We calculated the elastic constant C33 and minimum optical phonon frequency of 9 crystals of space group P-3m1 that contain oxygen with MACE-MPA-0. The calculations were run in MACE, and the results are collected in the table below.

```
crystal	C33 (GPa)	min. optical phonon at Γ (cm⁻¹)
Ca2MgO3	244.52	156.32
ScAlCu2O4	387.24	58.93
Ba2MnSnO6	195.94	39.53
CdCu2SnO4	235.14	31.22
TiAg2HgO4	229.85	15.19
Cu2GeSnO4	278.20	-58.22
Mn2CdSiO6	289.27	-114.88
W2MoO9	282.14	-146.02
Cs2SiSnO4	146.55	-344.30
```

Of the crystals listed, Ca2MgO3 has the highest minimum optical phonon frequency, at 156.32 cm⁻¹, and Cs2SiSnO4 has the lowest minimum optical phonon frequency, at -344.30 cm⁻¹. Sorting the table by the minimum optical phonon frequency leaves the elastic constant C33 without any clear pattern. When checking the phonon frequencies below, look first for negative entries. Each of them marks an imaginary frequency, which means the structure is not stable in the form listed.